## Calculated change in volume per atom and distance to the site's neighbours of point defects in crystals that contain titanium

The table lists the change in volume per atom and distance to the site's neighbours of 20 point defects in crystals that contain titanium, as calculated with PET-OMat-S in UPET.

```
crystal      crystal structure                      defect  change in volume (%)  mean distance to neighbours (Å)
TiNiPt2Si4                  Pm                    6.25% Al                  0.42                            2.596
Ti3Pd5                  P4/mmm  Hf-doped, cell of 32 atoms                  0.99                            2.974
Ti                      P6/mmm                    5.56% Sc                  1.59                            2.932
Ti3In                 P6_3/mmc  Cd-doped, cell of 24 atoms                 −0.12                            2.961
Ti3VO8                    Cmmm  Bi-doped, cell of 24 atoms                  6.61                            2.278
ZrTiO4                   I-4m2  Hf-doped, cell of 30 atoms                 −0.31                            2.072
TiNbRu2                Heusler                    12.5% Mo                  0.14                            2.811
Mg4TiN4                  P-43m                     12.5% C                  2.16                            2.215
TiSi2                     Fddd  Nb-doped, cell of 36 atoms                  0.41                            2.707
Ti5NiPd2Si8                 Pm                      20% Ta                  0.55                            2.640
TiVO3                      R3c  Sn-doped, cell of 40 atoms                  1.57                            2.110
TiV2MoO10                 P4mm   N-doped, cell of 28 atoms                 −3.34                            1.908
TiO2                  I4_1/amd   F-doped, cell of 30 atoms                  0.81                            2.138
SrCaTi2O6                I-42m                    8.33% Cl                  6.47                            2.341
ZrHf2TiN4                 P2/m                     12.5% O                  0.76                            2.355
TiNbMo2N4                 P2/m                     12.5% W                  0.04                            2.169
HfTiSi4                   F222  Nb-doped, cell of 36 atoms                  0.17                            2.774
TiVSi4                    Amm2  Mn-doped, cell of 36 atoms                 −1.27                            2.571
Ti2Zn3Ge3                 C2/m                    16.7% Ga                  0.22                            2.838
SrTiO3        cubic perovskite                      25% La                  0.46                            2.756
```

For these crystals, the distance to the site's neighbours cannot be judged from the change in volume per atom, as no clear trend is seen.